Properties of films that contain vanadium: density of states near the Fermi level and work function

Listed here are 16 films that contain vanadium together with their density of states near the Fermi level and work function. All values were obtained from PBE calculations carried out in VASP 6.6.1.

```
crystal          crystal structure                    film  DOS within 0.2 eV of the Fermi level (states/eV per atom)  work function (eV)
V3Mo2B10(11-20)                  –  8 Å, Mo at the surface                                                       0.43                5.10
VCoP2(11-20)              P6_3/mmc                   4.9 Å                                                       0.55                4.89
VNi4Mo(100)                   C2/m                   4.2 Å                                                       1.19                4.73
VMo4(010)                     Fmmm                   6.7 Å                                                       1.17                4.70
VAs(001)                      Pnma                  12.5 Å                                                       0.85                4.65
VWO4(100)                     Cmmm                  10.0 Å                                                       0.42                4.59
VWN2(100)                     Imm2                   7.1 Å                                                       0.55                4.49
VW2Si4Ge2(010)                Fmmm                   4.0 Å                                                       1.18                4.47
VO2(001)                      C2/m                   6.2 Å                                                       0.35                4.40
Ta7V2B6(100)                     –   9 Å, V at the surface                                                       0.64                4.24
NbV2Si6(001)                  C222                  19.4 Å                                                       0.61                4.24
VWMoSi6(100)                  Fmm2                   6.8 Å                                                       0.90                4.21
Ta2VSi6(001)                  C222                  19.6 Å                                                       0.63                4.05
TaVN(100)                   P4/nmm                   7.7 Å                                                       0.79                3.84
VN(11-20)                 P6_3/mmc                   5.5 Å                                                       0.62                3.77
Sr2VO4(001)                 I4/mmm                  19.2 Å                                                       0.36                1.89
```

A trend linking the work function to the density of states near the Fermi level cannot be discerned among these values.